# Table of bulk modulus, shear modulus and elastic constant C11 for crystals that contain carbon

The following table holds results for 16 crystals that contain carbon, namely their bulk modulus, shear modulus and elastic constant C11. These were computed with PET-MAD-S 1.6 in UPET.

<table>
<tr><th>crystal</th><th>bulk modulus (GPa)</th><th>shear modulus (GPa)</th><th>C11 (GPa)</th></tr>
<tr><td>VC (rock salt)</td><td>248</td><td>173.7</td><td>576.9</td></tr>
<tr><td>B2CS (R3m)</td><td>174</td><td>167.1</td><td>537.5</td></tr>
<tr><td>VMoC (I-4m2)</td><td>209</td><td>98.0</td><td>493.4</td></tr>
<tr><td>Nb4CN2 (I4/mmm)</td><td>234</td><td>101.0</td><td>482.6</td></tr>
<tr><td>Ti2VCN2 (P3m1)</td><td>260</td><td>154.0</td><td>459.0</td></tr>
<tr><td>Ta3MoC2 (P3m1)</td><td>244</td><td>109.7</td><td>413.7</td></tr>
<tr><td>TaNbRuC (P-6m2)</td><td>242</td><td>79.4</td><td>387.6</td></tr>
<tr><td>AlWCN (P3m1)</td><td>230</td><td>90.4</td><td>371.1</td></tr>
<tr><td>Nb4Ru2CN (P-3m1)</td><td>231</td><td>61.7</td><td>361.5</td></tr>
<tr><td>Al2W4CN (P-3m1)</td><td>226</td><td>107.9</td><td>335.0</td></tr>
<tr><td>Si6SnC9 (P3m1)</td><td>167</td><td>44.3</td><td>304.4</td></tr>
<tr><td>HfTi3P3C (R3m)</td><td>162</td><td>93.8</td><td>273.2</td></tr>
<tr><td>Ge3C (P3m1)</td><td>94</td><td>59.1</td><td>163.2</td></tr>
<tr><td>Si3Ge2PbC2 (P3m1)</td><td>88</td><td>45.6</td><td>158.5</td></tr>
<tr><td>NbAuGeC (R3m)</td><td>123</td><td>19.0</td><td>148.7</td></tr>
<tr><td>Si5Ge5Sn2C2 (R3m)</td><td>84</td><td>47.7</td><td>142.3</td></tr>
</table>

The two ends of the bulk modulus column are Ti2VCN2, whose value of 260 GPa is the highest, and Si5Ge5Sn2C2, whose value of 84 GPa is the lowest. As a general tendency, the elastic constant C11 and the bulk modulus rise together: crystals whose elastic constant C11 is higher usually have a higher bulk modulus. This does not hold for B2CS and TaNbRuC. Although B2CS has the higher elastic constant C11 of the two (537.5 GPa against 387.6 GPa), its bulk modulus is lower, at 174 GPa against 242 GPa. If only the 4 crystals that contain germanium are considered, the mean bulk modulus is 97 GPa. The remaining crystals give a mean of 219 GPa.